**Computed formation energy, mean nearest-neighbour distance and band gap for crystals that contain beryllium**

The table lists the formation energy, mean nearest-neighbour distance and band gap of 11 crystals that contain beryllium, calculated with PBEsol in the unnamed code.

| crystal | formation energy (eV/atom) | mean nearest-neighbour distance (Å) | band gap (eV) |
|---|---|---|---|
| BeCu2GeTe4 (I-4) | −0.13 | 2.4830 | 0.0 |
| Mg3BeC2 (Pn-3m) | 0.36 | 2.2532 | 0.7 |
| Be4Te3O (P-43m) | −0.58 | 2.0245 | 0.0 |
| BeSiAs2 (R3m) | −0.14 | 2.2604 | 0.0 |
| BeCu3Te4 (P-43m) | −0.06 | 2.4402 | 0.0 |
| KBeN (Cmce) | −0.55 | 2.0432 | 1.5 |
| BeNi (CsCl type) | −0.49 | 2.2372 | 0.0 |
| Be2PtRu (P4/mmm) | −0.49 | 2.3979 | 0.0 |
| Be4CdSe4S (Imm2) | −0.76 | 2.2364 | 2.2 |
| BeAu2SnS4 (I-4) | −0.32 | 2.2395 | 0.0 |
| ZnBeCdTe3 (Cc) | −0.36 | 2.5259 | 1.5 |

Crystals with a larger mean nearest-neighbour distance mostly had a higher formation energy as well. ZnBeCdTe3 and Mg3BeC2 went against this. ZnBeCdTe3 had the larger mean nearest-neighbour distance, 2.5259 Å against 2.2532 Å, but its formation energy, −0.36 eV/atom, was lower than the 0.36 eV/atom of Mg3BeC2. Although Mg3BeC2 and BeSiAs2 were nearly equal in mean nearest-neighbour distance (2.2532 Å, 2.2604 Å), the formation energy was 0.36 eV/atom for Mg3BeC2 and −0.14 eV/atom for BeSiAs2. At the top of the range in formation energy stood Mg3BeC2 with 0.36 eV/atom, and at the bottom Be4CdSe4S with −0.76 eV/atom. The band gaps from PBEsol are, as usual for this method, smaller than measured ones.